**Point defects in crystals that contain magnesium, maximum gap near the Fermi level, maximum shift of a host atom, defect formation energy and outward shift of the neighbours**

Here you find 8 point defects in crystals that contain magnesium, each with its maximum gap near the Fermi level, maximum shift of a host atom, defect formation energy and outward shift of the neighbours. These numbers come from r2SCAN calculations run in the unnamed plane-wave code.

```
crystal	crystal structure	defect	max. gap near the Fermi level (eV)	max. shift of a host atom (Å)	defect formation energy (eV)	mean outward shift of neighbours (Å)
MgZnSe2	R-3m	Mg vacancy, cell of 27 atoms	1.2	0.106	4.029	0.089
MgZn7O8	Amm2	O vacancy (site 1 of 5), cell of 31 atoms	2.1	0.213	4.133	-0.195
La4MgS6O	P6_3mc	Mg-on-La antisite (10-fold site), cell of 24 atoms	3.0	0.333	4.762	-0.333
MgZn6Te2Se5	R3m	Se vacancy (site 4 of 5), cell of 41 atoms	1.0	0.845	3.801	-0.029
MgCdSeS	Pmm2	Cd vacancy, cell of 31 atoms	1.5	0.878	4.165	-0.348
MgZnO2	Pmc2_1	O vacancy (site 2 of 2), cell of 31 atoms	2.7	0.299	5.140	-0.119
Mg6NiO8	Fm-3m	Ni-on-Mg antisite, cell of 30 atoms	1.2	0.012	3.617	0.001
Mg2ZnCdO4	Pmm2	O vacancy (site 1 of 4), cell of 31 atoms	2.0	0.313	5.081	-0.017
```

Crystals with a larger maximum gap near the Fermi level mostly have a higher defect formation energy as well. The O vacancy in MgZn7O8 and the Cd vacancy in MgCdSeS go against this tendency. With a maximum gap near the Fermi level of 2.1 eV, the O vacancy in MgZn7O8 is above the Cd vacancy in MgCdSeS (1.5 eV), while the defect formation energy of the O vacancy in MgZn7O8, 4.133 eV, is lower than that of the Cd vacancy in MgCdSeS, 4.165 eV.

The Mg-on-La antisite in La4MgS6O has the largest maximum gap near the Fermi level of all entries (3.0 eV), while the Se vacancy in MgZn6Te2Se5 has the smallest (1.0 eV). Among the entries, 3 crystals contain selenium. Their maximum gap near the Fermi level averages 1.2 eV, and that of the other crystals 2.2 eV. The defect energies are for neutral defects, with atoms exchanged with the pure elements.